# Computed band gap, electron affinity and ionisation energy for a set of films that contain germanium

The following table lists 8 films that contain germanium together with their band gap, electron affinity and ionisation energy, values that were obtained from r2SCAN calculations carried out in the unnamed plane-wave code. The geometries were not relaxed anew here, but taken from an earlier relaxation with PBE.

```
crystal            crystal structure              film  band gap (eV)  electron affinity (eV)  ionisation energy (eV)
Ag4GeCS6(010)                     Cm            17.7 Å           0.99                     4.7                   5.727
K2Au2GeSe4(010)                 Fddd            14.0 Å           1.72                     3.7                   5.401
GeSn(010)                     P2_1/m   4.4 Å, H-capped           1.68                     3.4                   5.084
SiGe(10-10)                     R-3m   6.9 Å, H-capped           1.69                     3.3                   5.028
GeSn2Te2Se(11-20)               P3m1             8.7 Å           0.90                     4.0                   4.892
Si2GeC(110)                   Pmn2_1            12.7 Å           0.36                     4.4                   4.790
Ge2Sn(11-20)                   P-3m1   8.6 Å, H-capped           0.83                     3.8                   4.636
Ge4Sn(100)                      C2/m  12.1 Å, H-capped           0.61                     4.0                   4.591
```

- On the whole, crystals with a larger band gap also tend to have a higher ionisation energy, although the tendency is not without exceptions.
- The comparison between SiGe(10-10) and Ag4GeCS6(010) does not fit this picture. The band gap of SiGe(10-10) is 1.69 eV, larger than the 0.99 eV of Ag4GeCS6(010), but the ionisation energy of SiGe(10-10) is lower, at 5.028 eV compared with 5.727 eV.
- Within this set, K2Au2GeSe4(010) has the largest band gap, at 1.72 eV, whereas Si2GeC(110) has the smallest band gap, at 0.36 eV.